Data on zinc-doped crystals: distance to the site's neighbours and density of states near the Fermi level

The table below gives the distance to the site's neighbours and density of states near the Fermi level of 11 zinc-doped crystals, calculated with r2SCAN in the unnamed plane-wave code.

```
crystal        crystal structure                      defect  mean distance to neighbours (Å)  DOS within 0.4 eV of the Fermi level (states/eV per atom)
Ti2VPt                   Heusler  Zn-doped, cell of 32 atoms                             2.66                                                      0.765
Y3Ti3Al2C2                  P4mm  Zn-doped, cell of 30 atoms                             3.15                                                      0.618
Ti2Al2NiCu2Ir              P-4m2  Zn-doped, cell of 32 atoms                             2.60                                                      0.517
Ni2CuAu3Sn2                 Amm2  Zn-doped, cell of 32 atoms                             2.68                                                      0.454
YGa3Pt                     I-4m2  Zn-doped, cell of 25 atoms                             2.49                                                      0.396
GaInSb2                       Cm  Zn-doped, cell of 32 atoms                             2.88                                                      0.359
TaAl5Rh4                  P4/mmm  Zn-doped, cell of 40 atoms                             2.59                                                      0.272
CoNi4Si10                   Immm  Zn-doped, cell of 30 atoms                             2.45                                                      0.251
CoSi2                   fluorite  Zn-doped, cell of 24 atoms                             2.45                                                      0.226
W4Si7Ge                     Amm2  Zn-doped, cell of 36 atoms                             2.65                                                      0.209
Cu4O3                   I4_1/amd  Zn-doped, cell of 28 atoms                             1.99                                                      0.134
```

Of the crystals listed, Zn-doped Y3Ti3Al2C2 has the largest distance to the site's neighbours (3.15 Å) and Zn-doped Cu4O3 the smallest distance to the site's neighbours (1.99 Å). The densities of states near the Fermi level and distances to the site's neighbours broadly rise together: crystals with a higher density of states near the Fermi level mostly show a larger distance to the site's neighbours. The tendency does not hold for Zn-doped Ti2Al2NiCu2Ir and Zn-doped GaInSb2. Here the crystal with the higher density of states near the Fermi level, Zn-doped Ti2Al2NiCu2Ir (0.517 states/eV per atom against 0.359 states/eV per atom), has the smaller distance to the site's neighbours (2.60 Å against 2.88 Å).